**Calculated estimated Vickers hardness and longitudinal speed of sound of crystals that contain phosphorus**

For 11 crystals that contain phosphorus we collect here the estimated Vickers hardness and longitudinal speed of sound, obtained from calculations with PET-MAD-S 1.6+D3(BJ) in UPET.

| crystal | estimated Vickers hardness (GPa) | longitudinal speed of sound (km/s) |
|---|---|---|
| In7Sb4P3 (R3m) | 3 | 3.895 |
| AlGaIn6Sb6P2 (Imm2) | 3 | 3.885 |
| In3As2P (I-4m2) | 4 | 4.197 |
| In4SbAsP2 (Pmm2) | 4 | 4.172 |
| In4AsP3 (Pm) | 4 | 4.535 |
| AlIn2As2P (Cm) | 5 | 4.726 |
| Ga3In3Sb2P4 (Cm) | 5 | 4.616 |
| GaIn5P6 (P-4m2) | 5 | 4.901 |
| Al5SbAs3P (Imm2) | 6 | 5.699 |
| Al5InP6 (C222) | 7 | 6.924 |
| AlGa2P3 (P3m1) | 7 | 6.416 |

There is a general tendency for the estimated Vickers hardness to be higher where the longitudinal speed of sound is higher. If we separate out the 5 crystals that contain aluminium, their mean longitudinal speed of sound comes to 5.530 km/s, while the rest average 4.386 km/s. The longitudinal speed of sound is highest for Al5InP6 (6.924 km/s) and lowest for AlGaIn6Sb6P2 (3.885 km/s).